## Computed density of states near the Fermi level, surface energy and mean nearest-neighbour distance for films with (11-20) faces

For 10 films with (11-20) faces, the density of states near the Fermi level, surface energy and mean nearest-neighbour distance were calculated with PBEsol using the unnamed plane-wave code. The results are tabulated below.

| crystal | crystal structure | film | DOS within 0.2 eV of the Fermi level (states/eV per atom) | surface energy (J/m²) | mean nearest-neighbour distance (Å) |
|---|---|---|---|---|---|
| TaWC(11-20) | P3m1 | 6.1 Å | 0.726 | 3.8 | 2.084 |
| Ti4C3N(11-20) | R-3m | 6.0 Å | 0.461 | 3.7 | 1.996 |
| Zr2CN(11-20) | R-3m | 6.5 Å | 0.516 | 3.2 | 2.151 |
| Zr3NbC2N2(11-20) | R-3m | 6.4 Å | 0.422 | 3.2 | 2.141 |
| ZnAl3C3(11-20) | R3m | 5.1 Å | 0.168 | 1.8 | 1.892 |
| VGaC2(11-20) | P3m1 | 8.4 Å | 0.370 | 1.5 | 1.869 |
| Al6Cu3Ir(11-20) | P3m1 | 4.1 Å | 0.493 | 1.5 | 2.464 |
| ThLuAl6(11-20) | P-6m2 | 9.4 Å | 0.534 | 1.5 | 2.805 |
| ThCd2(11-20) | P6/mmm | 7.5 Å | 1.095 | 1.1 | 3.052 |
| Y4InAgHg2(11-20) | R-3m | 7.8 Å | 1.056 | 1.0 | 3.095 |

Crystals with a larger mean nearest-neighbour distance mostly had a higher density of states near the Fermi level as well. Al6Cu3Ir(11-20) (mean nearest-neighbour distance 2.464 Å, density of states near the Fermi level 0.493 states/eV per atom) and TaWC(11-20) (mean nearest-neighbour distance 2.084 Å, density of states near the Fermi level 0.726 states/eV per atom) did not fit: the crystal with the larger mean nearest-neighbour distance had the lower density of states near the Fermi level. Of all entries, ThCd2(11-20) gave the highest density of states near the Fermi level (1.095 states/eV per atom) and ZnAl3C3(11-20) the lowest (0.168 states/eV per atom).